Layer spacing and energy above the bulk calculated for sheets that contain selenium

Calculations with r2SCAN+D3(BJ) in VASP provided the layer spacing and energy above the bulk of the 20 sheets that contain selenium listed here.

```
crystal          form  layer spacing (Å)  energy above the bulk (J/m²)
PtSeS        3 layers              5.291                          0.45
GeSeS        3 layers              6.019                          0.34
ZrHfSe2S2    2 layers              6.056                          0.35
ZrTaSe2S2    2 layers              6.074                          0.43
HfTaSe2S2    2 layers              6.112                          0.42
TiPtTeSe3    2 layers              6.128                          0.46
Zr2Se3S      2 layers              6.133                          0.35
Sn3Se5S      2 layers              6.212                          0.30
ZrHf3Se8     2 layers              6.215                          0.36
W2SeS3       2 layers              6.337                          0.48
W2MoSe2S4    2 layers              6.339                          0.47
NbRhTe2Se2   2 layers              6.499                          0.44
GeTeSe       3 layers              6.569                          0.36
Zr4Te5Se3    2 layers              6.599                          0.36
As2Se3       2 layers              6.824                          0.41
HgPbSe2      3 layers              8.095                          0.31
CdSnTeSe     3 layers              8.211                          0.33
TiNbSe       2 layers              9.770                          0.70
BiSb5Te7Se2  2 layers             10.312                          0.30
SrSbSe2F     2 layers             14.303                          0.51
```

Although the layer spacing of TiPtTeSe3 (6.128 Å) is close to that of Sn3Se5S (6.212 Å), their energy above the bulk differs clearly: 0.46 J/m² against 0.30 J/m². No clear link between the layer spacing and the energy above the bulk is apparent in these data.